## Data on band gap, mean nearest-neighbour distance and ionisation energy for films that contain oxygen

The table below holds the band gap, mean nearest-neighbour distance and ionisation energy of 13 films that contain oxygen, obtained from PBEsol calculations performed in the unnamed code.

| crystal | crystal structure | film | band gap (eV) | mean nearest-neighbour distance (Å) | ionisation energy (eV) |
|---|---|---|---|---|---|
| LaNbO4(110) | C2/c | 4.9 Å | 4.24 | 1.92 | 7.0 |
| Sc2O3(100) | C2/m | 11.3 Å | 3.72 | 2.04 | 6.5 |
| Al2O3(11-20) | R-3 | 7.2 Å | 3.59 | 1.81 | 7.3 |
| ZrO2(100) | P4_2/nmc | 7.2 Å | 3.44 | 2.01 | 5.9 |
| MoSnO4(110) | I4_1md | 4.7 Å | 2.82 | 1.85 | 6.7 |
| Ba2ZrO4(100) | I4/mmm | 6.3 Å | 2.41 | 2.22 | 3.7 |
| Th5Si5S4O16(110) | – | 13 Å, S at the surface | 2.08 | 1.83 | 6.0 |
| Ti2SO3(001) | – | 9 Å, S at the surface | 1.98 | 1.89 | 7.2 |
| MgSb2O6(100) | P4_2/mnm | 4.7 Å | 1.83 | 1.94 | 8.1 |
| MgGaInO4(11-20) | R3m | 8.4 Å | 1.82 | 1.96 | 6.0 |
| In2O3(0001) | R-3c | 4.8 Å | 1.24 | 2.03 | 5.6 |
| Cs2O(001) | Pnnm | 6.3 Å | 0.22 | 2.70 | 1.7 |
| AuO(001) | C2/c | 5.1 Å | 0.20 | 1.95 | 6.2 |

The highest ionisation energy belongs to MgSb2O6(100) (8.1 eV), the lowest to Cs2O(001) (1.7 eV). Crystals with a higher ionisation energy tend to have a smaller mean nearest-neighbour distance. MgSb2O6(100) departs from this trend: its ionisation energy of 8.1 eV exceeds the 6.0 eV of Th5Si5S4O16(110), yet its mean nearest-neighbour distance of 1.94 Å is larger than the 1.83 Å of Th5Si5S4O16(110).